Shear modulus and transverse speed of sound of crystals that contain titanium

The table covers 11 crystals that contain titanium. Each row gives shear modulus and transverse speed of sound as calculated with MACE-MPA-0+D3(BJ), using MACE 0.3.16.

| crystal | structure | shear modulus (GPa) | transverse speed of sound (km/s) |
|---|---|---|---|
| BaSrHfTiO6 | F-43m | 103 | 3.90 |
| TiSiC2 | P6_3mc | 55 | 3.89 |
| TiSi2GeN4O2 | P1 | 47 | 3.75 |
| Sr2HfTiO6 | Amm2 | 87 | 3.72 |
| Ca2TiSnO6 | R3 | 58 | 3.62 |
| Ba3HfTi2O9 | Amm2 | 85 | 3.56 |
| MgHfTiO5 | Amm2 | 67 | 3.47 |
| ZrHfTi2S8 | Pm | 35 | 2.75 |
| TiPbSeO2 | P4/mmm | 55 | 2.70 |
| Mg4HfTiS8 | P222_1 | 17 | 2.23 |
| ZrTiPb2O6 | Cm | 33 | 2.08 |

The transverse speed of sound is highest for BaSrHfTiO6, at 3.90 km/s, and lowest for ZrTiPb2O6, at 2.08 km/s. Crystals with a higher transverse speed of sound mostly have a higher shear modulus as well, though not without exception. TiSi2GeN4O2 and MgHfTiO5 go against this: TiSi2GeN4O2 has the higher transverse speed of sound (3.75 km/s against 3.47 km/s), yet its shear modulus is lower, 47 GPa against 67 GPa. Compare BaSrHfTiO6 and TiSiC2. Their transverse speed of sound is nearly equal, 3.90 km/s against 3.89 km/s, yet the shear modulus is 103 GPa for the one and 55 GPa for the other.